**Formation energy and mean nearest-neighbour distance computed for crystals that contain gallium**

For 8 crystals that contain gallium, the table reports the formation energy and mean nearest-neighbour distance, computed at the PBE level in VASP.

| crystal | formation energy (eV/atom) | mean nearest-neighbour distance (Å) |
|---|---|---|
| HfGaHg (P-6m2) | −0.10 | 2.80 |
| GaIn5Sb5As (Cm) | −0.12 | 2.77 |
| Ga3In2Sb5 (R3m) | −0.13 | 2.73 |
| Al5GaAs5P (P3m1) | −0.21 | 2.63 |
| Ga3Sb2As (P3m1) | −0.20 | 2.59 |
| Ga3In3Sb4P2 (Cm) | −0.15 | 2.58 |
| Ga5Sb4P (Imm2) | −0.18 | 2.57 |
| AlGa4In3As8 (Pm) | −0.30 | 2.53 |

Crystals with a higher formation energy tend to have a larger mean nearest-neighbour distance as well, although the relation is not strict. Ga3In3Sb4P2 and Al5GaAs5P run against the tendency: with a formation energy of −0.15 eV/atom against −0.21 eV/atom, Ga3In3Sb4P2 has the higher formation energy, whereas its mean nearest-neighbour distance, 2.58 Å against 2.63 Å, is smaller. Values of the formation energy lie between −0.30 eV/atom, for AlGa4In3As8, and −0.10 eV/atom, for HfGaHg.